### Minimum direct gaps for crystals of space group I-4m2

I calculated the minimum direct gaps for 8 crystals of space group I-4m2 with PBEsol, using Quantum ESPRESSO 7.5, and list the results below. All structures used here had first been relaxed with LDA. The mean atomic mass needs no calculation. I derived it from the formula of each crystal.

```
crystal,minimum direct gap (eV),mean atomic mass (u)
Al2InSb3,0.889,89
In3AsP2,0.322,80
Al2InAs3,1.112,66
Ga3AsP2,1.366,58
LiLaSb2O7,0.433,46
Al2InP3,1.665,44
Al3AsP2,1.725,36
TaNbB2O8,3.168,35
```

- I see a general tendency for the minimum direct gap to decrease as the mean atomic mass increases.
- Al2InAs3 goes against this. Its mean atomic mass is higher than that of LiLaSb2O7 (66 u against 46 u), yet its minimum direct gap is larger (1.112 eV against 0.433 eV).
- I find a steady decrease in minimum direct gap as one element moves down its group: Al2InP3 1.665 eV, Al2InAs3 1.112 eV, Al2InSb3 0.889 eV.
- The minimum direct gap is largest for TaNbB2O8 and smallest for In3AsP2.